The following values of gap between filled and empty levels and maximum atomic spin moment were computed for 8 point defects in crystals that contain aluminium. All calculations were performed with HSE06@PBE in GPAW. The geometries were taken from an earlier relaxation carried out with r2SCAN.

| crystal | crystal structure | defect | gap between filled and empty levels (eV) | max. spin moment of an atom (μB) |
|---|---|---|---|---|
| Al2SiO5 | Pnma | Al vacancy (4-fold site), cell of 31 atoms | 2.05 | 0.5 |
| AlBN2 | Pmc2_1 | N vacancy (next to 2 Al and 2 B), cell of 63 atoms | 1.18 | 0.0 |
| MgAl2H8 | – | Al vacancy, sheet, cell of 43 atoms | 2.84 | 0.3 |
| ZnAl3GaCdO8 | R3m | F interstitial, cell of 29 atoms | 2.55 | 0.4 |
| Al4CdO7 | C2/c | 12.5% Hg | 1.19 | 0.2 |
| Al2Se3 | Cc | Al vacancy (site 2 of 2), cell of 29 atoms | 0.47 | 0.1 |
| AlN | zinc blende | Al vacancy, cell of 53 atoms | 0.57 | 0.2 |
| AlInO3 | R32 | N-doped, cell of 40 atoms | 2.15 | 0.3 |

The largest gap between filled and empty levels in the table is found for the Al vacancy in MgAl2H8, at 2.84 eV, and the smallest gap between filled and empty levels for the Al vacancy in Al2Se3, at 0.47 eV. As a rule, though not without exceptions, the gap between filled and empty levels is larger for those crystals whose maximum atomic spin moment is larger. The trend does not hold for the Al vacancy in Al2SiO5 and the Al vacancy in MgAl2H8: although the Al vacancy in Al2SiO5 has the larger maximum atomic spin moment of the two (0.5 μB against 0.3 μB), its gap between filled and empty levels of 2.05 eV is smaller than the 2.84 eV of the Al vacancy in MgAl2H8.